In-plane Young's modulus and work function across single layers

This table holds in-plane Young's modulus and work function for 11 single layers. The values come from PBE calculations in VASP.

<table>
<tr><th>crystal</th><th>in-plane Young's modulus (N/m)</th><th>work function (eV)</th></tr>
<tr><td>SnTeSe</td><td>22</td><td>5.21</td></tr>
<tr><td>ZrTe2</td><td>40</td><td>4.87</td></tr>
<tr><td>IrO2</td><td>131</td><td>6.40</td></tr>
<tr><td>TiCl2</td><td>52</td><td>4.13</td></tr>
<tr><td>FeCl2</td><td>35</td><td>5.50</td></tr>
<tr><td>GeSe2</td><td>50</td><td>5.64</td></tr>
<tr><td>Ta2Te2C</td><td>192</td><td>4.24</td></tr>
<tr><td>CrSe2</td><td>50</td><td>5.52</td></tr>
<tr><td>Ge</td><td>52</td><td>4.73</td></tr>
<tr><td>CuO</td><td>78</td><td>4.98</td></tr>
<tr><td>TlGeTe</td><td>61</td><td>5.30</td></tr>
</table>

The in-plane Young's modulus is highest for Ta2Te2C (192 N/m) and lowest for SnTeSe (22 N/m). Work function and in-plane Young's modulus show no clear relation in this table.